The table below lists the shear modulus, lattice parameter a, transverse speed of sound and Poisson's ratio of 7 crystals of space group P-4m2 that contain mercury, all calculated with MACE-MPA-0 in MACE.

| crystal | shear modulus (GPa) | a (Å) | transverse speed of sound (km/s) | Poisson's ratio |
|---|---|---|---|---|
| CuHgTeS | 8 | 4.118 | 1.1 | 0.419 |
| ZnHgTeS | 13 | 4.267 | 1.4 | 0.366 |
| MgHgS2 | 17 | 4.149 | 1.9 | 0.350 |
| CdHgTeS | 13 | 4.452 | 1.4 | 0.345 |
| MgZn2HgTe4 | 16 | 4.508 | 1.7 | 0.319 |
| EuLu3Cd2Hg2 | 27 | 5.254 | 1.6 | 0.292 |
| Eu3LuCd2Hg2 | 20 | 5.451 | 1.5 | 0.273 |

In this set, no crystal exceeds Eu3LuCd2Hg2 in lattice parameter a (5.451 Å), and none falls below CuHgTeS (4.118 Å). As a rule, crystals with a larger lattice parameter a tend to have a lower Poisson's ratio, though the tendency is not strict. A counterexample is provided by ZnHgTeS and MgHgS2. With a lattice parameter a of 4.267 Å, ZnHgTeS lies above MgHgS2 at 4.149 Å, but its Poisson's ratio, at 0.366, is higher than the 0.350 found for MgHgS2.

Not every crystal considered here need be one that can be made. Some exist only on paper, and calculations of this kind cannot settle the question.